Using r2SCAN+SOC as implemented in the unnamed plane-wave code, we computed the density and mean nearest-neighbour distance of 10 crystals of space group P4/nmm. The table below summarizes these values.

| crystal | density (g/cm³) | mean nearest-neighbour distance (Å) |
|---|---|---|
| ThAu2Ge2 | 12.5 | 2.695 |
| Cu2Sb | 8.5 | 2.593 |
| ThBi2 | 11.2 | 3.285 |
| ThSbTe | 8.8 | 3.242 |
| ThAsTe | 8.7 | 3.117 |
| NbSiAs | 6.7 | 2.612 |
| ThPb2 | 11.5 | 3.242 |
| AlCu2 | 6.4 | 2.466 |
| RuWN | 14.4 | 2.301 |
| TaSiP | 8.8 | 2.550 |

The largest mean nearest-neighbour distance in the table belongs to ThBi2 (3.285 Å), and the smallest belongs to RuWN (2.301 Å). No clear connection between the density and the mean nearest-neighbour distance emerges from these values.